Crystals that contain antimony: calculated minimum direct gap and mean nearest-neighbour distance

The table below lists the minimum direct gap and mean nearest-neighbour distance of 9 crystals that contain antimony, as calculated with WC in SIESTA. The mean atomic mass is not a calculated result. It follows directly from the chemical formula.

```
crystal	mean atomic mass (u)	minimum direct gap (eV)	mean nearest-neighbour distance (Å)
Al2SbP (P3m1)	52	0.253	2.46
AlIn2SbP2 (Imm2)	73	0.312	2.54
Cs4NiPdSb4 (C2/m)	118	0.424	2.96
Al3SbAsP (Imm2)	51	1.133	2.48
PbSbS2Br (C2/m)	95	1.239	2.75
PbSb2O6 (P-31m)	61	2.160	2.10
Rb3SbBr6 (Fm-3m)	86	2.774	3.08
BSb (zinc blende)	66	3.002	2.28
KSbF6 (P4_2/mcm)	34	4.452	2.03
```

The largest mean nearest-neighbour distance in this set belongs to Rb3SbBr6 (3.08 Å), and the smallest mean nearest-neighbour distance belongs to KSbF6 (2.03 Å). In general, a larger mean nearest-neighbour distance goes along with a higher mean atomic mass in these crystals, with some exceptions. One exception is Al3SbAsP compared with PbSb2O6. Although the mean nearest-neighbour distance of Al3SbAsP is larger, at 2.48 Å against 2.10 Å, its mean atomic mass of 51 u is lower than the 61 u of PbSb2O6.